For 8 point defects in crystals that contain tellurium, the change in volume per atom and distance to the site's neighbours below were calculated with MACE-MPA-0 in MACE.

```
crystal       crystal structure                      defect  change in volume (%)  mean distance to neighbours (Å)
MgZnCd4Te6                   Cm  Al-doped, cell of 36 atoms                 -0.98                             2.69
ZnTe                zinc blende                     3.7% Al                 -0.27                             2.68
ZnCd3Te3Se                  R3m  As-doped, cell of 32 atoms                 -1.05                             2.55
HgTe                zinc blende  Bi-doped, cell of 32 atoms                  0.17                             2.87
HfTeF2                   P4/mmm   V-doped, cell of 32 atoms                 -0.20                             2.11
PbTe                  rock salt                     3.7% Re                 -1.06                             2.78
Zn3Cd2Te3Se2                R3m                     16.7% P                 -3.50                             2.53
Zn8TeS7                    P3m1                    4.17% Ga                 -0.14                             2.34
```

Here the distance to the site's neighbours does not follow the change in volume per atom in any clear pattern. Of these, Bi-doped HgTe has the largest change in volume per atom (0.17 %) and Zn3Cd2Te3Se2 with 16.7% P the smallest change in volume per atom (-3.50 %). Averaged over the 3 crystals that contain cadmium, the change in volume per atom is -1.84 %, against -0.30 % for the others.